Densities of states near the Fermi level of crystals that contain ruthenium from calculation

Calculations with r2SCAN+SOC in VASP 6.6.1 supply the densities of states near the Fermi level of 14 crystals that contain ruthenium, and the table collects the results. It should be kept in mind that the geometries come from a prior relaxation with r2SCAN. Mean atomic mass is included for comparison, but it comes from the formula and not from the calculations.

\begin{tabular}{lrr}
\hline
crystal & mean atomic mass (u) & DOS within 0.2 eV of the Fermi level (states/eV per atom) \\
\hline
Pd3Ru (Cu3Au type) & 105.08 & 1.449 \\
PtRu (WC type) & 148.07 & 1.286 \\
VRu3 (Cu3Au type) & 88.54 & 1.119 \\
PtRu3 (Cu3Au type) & 124.57 & 0.987 \\
AlRu (CsCl type) & 64.03 & 0.749 \\
AlCu2Ru (Heusler) & 63.79 & 0.585 \\
IrRuO4 (Cmmm) & 59.55 & 0.454 \\
MnAlRu2 (Heusler) & 71.02 & 0.391 \\
Sr2LiRuO6 (I4/m) & 37.92 & 0.367 \\
Al4Ni3Ru (P4/mmm) & 48.13 & 0.344 \\
Sr2CaRuO6 (I4/m) & 41.24 & 0.315 \\
Ca2LiRuO6 (I4/m) & 28.42 & 0.313 \\
SrCaRu2O6 (P4/mmm) & 42.58 & 0.227 \\
TaRuPb2O6 (P4/mmm) & 79.24 & 0.214 \\
\hline
\end{tabular}

Pd3Ru stands out with a density of states near the Fermi level of 1.449 states/eV per atom, the highest in the table, while the density of states near the Fermi level of TaRuPb2O6, at 0.214 states/eV per atom, is the lowest. The table suggests that the mean atomic mass follows the density of states near the Fermi level in the same direction, so that a higher density of states near the Fermi level generally goes along with a higher mean atomic mass. Compare Sr2LiRuO6 with TaRuPb2O6: Sr2LiRuO6 has the higher density of states near the Fermi level, 0.367 states/eV per atom against 0.214 states/eV per atom, while its mean atomic mass of 37.92 u is lower than the 79.24 u of TaRuPb2O6. A mean density of states near the Fermi level of 0.315 states/eV per atom is found for the 6 crystals that contain oxygen, against 0.864 states/eV per atom for all the rest.